Calculated density and lattice parameter a (method PBE+D3(BJ), code Quantum ESPRESSO) are tabulated for 6 crystals of space group P4/mmm that contain oxygen.

\begin{tabular}{lrr}
\hline
crystal & density (g/cm³) & a (Å) \\
\hline
AlAuO2 & 8.4 & 3.62 \\
GaAgO2 & 6.7 & 3.80 \\
LiLaO2 & 5.8 & 3.97 \\
MgCuO2 & 4.9 & 3.76 \\
AlCuO2 & 4.9 & 3.61 \\
CaCuO2 & 4.8 & 3.85 \\
\hline
\end{tabular}

Of all entries, the lattice parameter a is largest for LiLaO2, at 3.97 Å, and smallest for AlCuO2, at 3.61 Å. There is no clear relation between density and lattice parameter a in this table.